Results for crystals of space group Cc: Young's modulus, formation energy and bulk modulus

Here are 10 crystals of space group Cc with their Young's modulus, formation energy and bulk modulus, calculated with PET-MAD-S 1.6+D3(BJ) using UPET.

| crystal | Young's modulus (GPa) | formation energy (eV/atom) | bulk modulus (GPa) |
|---|---|---|---|
| YAlGaN3 | 197.34 | -1.399 | 172.52 |
| TaNbP2 | 255.56 | -1.105 | 171.57 |
| AlCuSeS | 82.11 | -0.877 | 77.99 |
| YGaInN3 | 141.92 | -0.872 | 144.18 |
| AlAuSeS | 47.37 | -0.729 | 33.65 |
| Al3As2P | 107.43 | -0.634 | 73.38 |
| MgAg2GeTeS3 | 43.38 | -0.580 | 47.65 |
| ZnCdSb3I | 43.43 | -0.255 | 30.47 |
| Hg4Se3S | 26.83 | -0.247 | 22.18 |
| GaInSb2 | 62.30 | -0.179 | 46.28 |

There is a tendency for a higher bulk modulus to come with a lower formation energy. MgAg2GeTeS3 doesn't follow this. Its bulk modulus is higher than that of AlAuSeS (47.65 GPa against 33.65 GPa), yet its formation energy, -0.580 eV/atom, is higher than the -0.729 eV/atom of AlAuSeS.

Taking the 4 crystals that contain aluminium, the mean formation energy is -0.910 eV/atom, against -0.540 eV/atom for the rest. Of all the crystals here, GaInSb2 has the highest formation energy (-0.179 eV/atom) and YAlGaN3 the lowest (-1.399 eV/atom).